### Calculated bulk modulus and formation energy for crystals of four elements

For 9 crystals of four elements, the table gives the bulk modulus and formation energy as calculated with optPBE-vdW in VASP 6.6.1. Some of these crystals exist only on paper, and calculations like these cannot tell whether all of them can be made.

```
crystal     structure  bulk modulus (GPa)  formation energy (eV/atom)
SiBPN4             R3               204.5                      -0.866
KLiTa2O6        Fm-3m               193.1                      -2.842
Zn2GaPN4          I-4               174.5                      -0.496
ZnAlSeN           R3m                98.9                      -0.648
ZnAlPSe           R3m                67.8                      -0.713
Zn3Be2Se4S      I-4m2                64.9                      -0.797
ZnAlSbSe          R3m                47.9                      -0.460
Zn2AlAuTe4      I-42m                44.4                      -0.382
Zn2AlAgTe4      I-42m                41.8                      -0.416
```

The highest bulk modulus belongs to SiBPN4 at 204.5 GPa, the lowest bulk modulus to Zn2AlAgTe4 at 41.8 GPa. Where the formation energy is higher, the bulk modulus is usually lower. One exception is Zn2GaPN4 compared with Zn3Be2Se4S: a higher formation energy (-0.496 eV/atom against -0.797 eV/atom), but a higher bulk modulus (174.5 GPa against 64.9 GPa). Of the crystals, 5 contain aluminium. Their mean bulk modulus is 60.2 GPa, against 159.2 GPa for the others.